Calculated Fermi velocities of crystals of two elements

This table holds calculated Fermi velocities for 8 crystals of two elements. The calculations were done in GPAW at the rSCAN level. Before these calculations, all structures were relaxed with LDA. Unlike the other columns, the mean atomic mass is taken from the formula, not from the calculations.

```
crystal,structure,mean Fermi velocity (×10⁵ m/s),mean atomic mass (u)
AuPd,R-3m,5.668,151.7
NbGe2,I4/mmm,7.523,79.4
SiSn,NiAs type,10.923,73.4
SiSn,CsCl type,14.384,73.4
ZnSe,rock salt,4.770,72.2
NiCu,P4/mmm,3.279,61.1
NbSi2,I4/mmm,7.207,49.7
LiZn,Fd-3m,10.959,36.2
```

No crystal in the table exceeds the Fermi velocity of SiSn (CsCl type), which is 14.384 ×10⁵ m/s, and none falls below that of NiCu, which is 3.279 ×10⁵ m/s. Sorting the crystals by mean atomic mass does not bring the Fermi velocity into any recognisable order. Two crystals of nearly equal mean atomic mass, SiSn (CsCl type) at 73.4 u and ZnSe at 72.2 u, have a clearly different Fermi velocity, namely 14.384 ×10⁵ m/s and 4.770 ×10⁵ m/s.